The table below lists the density of states near the Fermi level, mean nearest-neighbour distance and maximum zone-centre phonon frequency without LO shift of 6 crystals that contain molybdenum. All values were calculated with r2SCAN in VASP.

```
crystal         structure  DOS within 0.2 eV of the Fermi level (states/eV per atom)  mean nearest-neighbour distance (Å)  max. phonon at Γ, no LO shift (cm⁻¹)
HfMo            CsCl type                                                        1.7                                 2.86                                178.73
AuMo            CsCl type                                                        1.5                                 2.78                                110.06
MoAs               I4_1md                                                        0.7                                 2.55                                286.25
MoP                  Pnma                                                        0.5                                 2.46                                408.95
SrMoO3   cubic perovskite                                                        0.4                                 2.15                                628.00
MoSi3C4              P3m1                                                        0.2                                 1.91                                843.07
```

When the crystals are sorted by density of states near the Fermi level, they appear in the same order as when sorted by mean nearest-neighbour distance, without exception. The mean nearest-neighbour distance is largest for HfMo (2.86 Å) and smallest for MoSi3C4 (1.91 Å).